For this table I ran the unnamed code with r2SCAN on 11 crystals of space group P-31m and took their shear modulus, elastic constant C44 and Poisson's ratio from the output.

| crystal | shear modulus (GPa) | C44 (GPa) | Poisson's ratio |
|---|---|---|---|
| Mn2FeP6C6 | 30 | 21 | 0.35 |
| BaNb2O6 | 35 | 29 | 0.33 |
| Mn2ZnO6 | 61 | 46 | 0.33 |
| Mn2FeC6N6 | 31 | 52 | 0.31 |
| Co7Ni2 | 98 | 85 | 0.30 |
| Ni2Rh7 | 134 | 111 | 0.27 |
| Mn2N | 119 | 125 | 0.26 |
| Ni2Ir7 | 185 | 163 | 0.27 |
| Mo2N | 126 | 169 | 0.32 |
| Cr2N | 152 | 177 | 0.29 |
| W2N | 130 | 190 | 0.34 |

I see a general trend: a higher shear modulus usually comes with a higher elastic constant C44. I'd point out Ni2Ir7 and W2N as a counterexample. Ni2Ir7 has a shear modulus of 185 GPa and W2N one of 130 GPa, while their elastic constants C44 are 163 GPa and 190 GPa, so the elastic constant C44 of Ni2Ir7 is lower. Ni2Rh7 and Mo2N likewise do not fit. Although the shear modulus of Ni2Rh7 is higher (134 GPa versus 126 GPa), Ni2Rh7 has an elastic constant C44 of 111 GPa, which is lower than the 169 GPa I got for Mo2N. I get the highest shear modulus for Ni2Ir7 (185 GPa) and the lowest shear modulus for Mn2FeP6C6 (30 GPa). The series Cr2N 152 GPa, Mo2N 126 GPa, W2N 130 GPa shows no steady trend in shear modulus down the group. The 4 crystals that contain manganese have a mean shear modulus of 60 GPa. For the others it is 123 GPa.